**Films that contain silver: surface energy, mean nearest-neighbour distance and work function**

The surface energy, mean nearest-neighbour distance and work function shown for the following 13 films that contain silver were obtained by calculation, with r2SCAN as the method and the unnamed code as the code.

```
crystal        crystal structure    film  surface energy (J/m²)  mean nearest-neighbour distance (Å)  work function (eV)
CsAgF3(100)               I4/mcm   9.5 Å                   0.35                                2.251                6.42
In2Ag(100)                I4/mcm   6.8 Å                   0.58                                2.892                4.15
In4CuAg(100)                I422  10.2 Å                   0.59                                2.735                4.07
LiAg(110)              CsCl type  11.1 Å                   0.68                                2.676                3.43
NiAg2Sn(100)              Pmn2_1   6.8 Å                   0.87                                2.721                4.60
Ag2Au7(10-10)              P-31m   8.6 Å                   1.05                                2.814                4.67
AlAg8(100)                I4/mmm  17.1 Å                   1.05                                2.821                4.11
Ag8Au(110)                I4/mmm   6.1 Å                   1.05                                2.866                4.24
Sc5NiAg4(110)             P4/mmm   6.9 Å                   1.24                                2.789                3.47
TiAlAg2(110)              P4/mmm   6.3 Å                   1.30                                2.726                4.28
Ti3Ag(111)            Cu3Au type  11.7 Å                   1.85                                2.836                4.23
AlCoAg(100)                 I4mm   7.2 Å                   2.02                                2.441                3.96
AlAgO2(10-10)               R-3m   5.8 Å                   2.56                                1.888                5.74
```

The mean nearest-neighbour distance is largest for In2Ag(100) and smallest for AlAgO2(10-10), with values of 2.892 Å and 1.888 Å. No clear trend links the work function to the mean nearest-neighbour distance in the data shown.